The following table holds calculated values. It gives the density of states near the Fermi level and outward shift of the neighbours for 9 point defects in crystals that contain vanadium. The calculations used PBE in Quantum ESPRESSO 7.5.

```
crystal	crystal structure	defect	DOS within 0.4 eV of the Fermi level (states/eV per atom)	mean outward shift of neighbours (Å)
Nb2VCN2	I4/mmm	N vacancy, cell of 29 atoms	0.553	-0.077
V6SiGe	Pm-3	Si vacancy, cell of 31 atoms	1.250	0.049
V	bcc	V vacancy, cell of 31 atoms	1.534	-0.155
V3CN2	P-3m1	V vacancy (next to 6 N), cell of 23 atoms	0.649	0.033
ZrTiVN3	P3m1	N vacancy (next to 3 Ti and 3 V), cell of 23 atoms	0.488	0.080
HfVO4	Cmmm	O vacancy (next to 2 Hf and 1 V), cell of 23 atoms	0.482	0.203
VMoN2	P-3m1	N vacancy, cell of 35 atoms	0.485	0.049
NbV2N3	P-6m2	Nb vacancy, cell of 23 atoms	0.352	0.059
V3Al	Pm-3n	V vacancy, cell of 31 atoms	1.328	0.039
```

Among these crystals, the density of states near the Fermi level is highest for the V vacancy in V (1.534 states/eV per atom). It is lowest for the Nb vacancy in NbV2N3 (0.352 states/eV per atom). Where the outward shift of the neighbours is larger, the density of states near the Fermi level is usually lower. Compare the Si vacancy in V6SiGe with the N vacancy in Nb2VCN2. The outward shift of the neighbours is larger for the Si vacancy in V6SiGe (0.049 Å against -0.077 Å). The density of states near the Fermi level is higher for the Si vacancy in V6SiGe (1.250 states/eV per atom against 0.553 states/eV per atom). This runs against the tendency. 5 crystals in the table contain nitrogen. Their mean density of states near the Fermi level is 0.505 states/eV per atom. The mean for the other crystals is 1.149 states/eV per atom.